The band gaps of 10 crystals of three elements were determined by r2SCAN calculations in Quantum ESPRESSO and are presented below. All calculations were performed on structures previously relaxed at the PBE level. The mean atomic mass requires no calculation and is obtained from the chemical formula.

```
crystal           band gap (eV)  mean atomic mass (u)
Na5LiF6 (C2/m)             7.19                  19.7
LiTaO3 (R-3)               4.57                  47.2
MgSiN2 (P3m1)              1.74                  20.1
NaCuO (I4/mmm)             1.48                  34.2
YSc2N3 (Pmmm)              0.42                  36.8
CrFeC2 (P-6m2)             0.00                  33.0
ZrMo2N3 (P-6m2)            0.00                  54.2
BaVS3 (P6_3/mmc)           0.00                  56.9
ZrMo2N3 (P-3m1)            0.00                  54.2
Mn2ZnPd (P4/mmm)           0.00                  70.4
```

The data indicate an inverse tendency: where the mean atomic mass is higher, the band gap is mostly smaller. This tendency is not without exceptions. Although LiTaO3 has the higher mean atomic mass (47.2 u against 33.0 u for CrFeC2), its band gap of 4.57 eV is larger than that of CrFeC2, 0.00 eV.